## Mean nearest-neighbour distance and band gap of films with (100) faces

The following table collects calculated values of the mean nearest-neighbour distance and band gap for 10 films with (100) faces. Each value was obtained with PBE, as implemented in Quantum ESPRESSO 7.5.

```
crystal        crystal structure                     film  mean nearest-neighbour distance (Å)  band gap (eV)
GeO2(100)                   Pbcn                    6.6 Å                               1.8417          1.925
InCu3O2(100)                  P2                    4.6 Å                               1.9222          0.858
SnO2(100)                   Pbcn                    7.2 Å                               2.0323          1.252
Al2PN(100)                 P-4m2                   16.0 Å                               2.0642          0.721
ScInO3(100)                 C2/m                   11.5 Å                               2.0918          2.394
SrCo2SeC(100)               I4mm                    5.4 Å                               2.1363          0.000
Ni4Si3Ge(100)                  –  10 Å, Ge at the surface                               2.3131          0.000
SrPd2As2(100)             I4/mmm                    4.4 Å                               2.5945          0.000
Pd2PbAs2(100)             P4/nmm                    8.8 Å                               2.6282          0.000
PtMo(100)                   Pmma                   11.2 Å                               2.6975          0.000
```

With mean nearest-neighbour distances of 2.0642 Å and 2.0918 Å, Al2PN(100) and ScInO3(100) are close in mean nearest-neighbour distance. In band gap they are far apart, at 0.721 eV and 2.394 eV. Where the mean nearest-neighbour distance is larger, the band gap is mostly smaller. The tendency does not hold for ScInO3(100) and InCu3O2(100): ScInO3(100) has the larger mean nearest-neighbour distance, 2.0918 Å against 1.9222 Å, but a larger band gap, 2.394 eV against 0.858 eV. The mean band gap is 1.607 eV for the 4 crystals that contain oxygen. It is 0.120 eV for all other crystals in the table.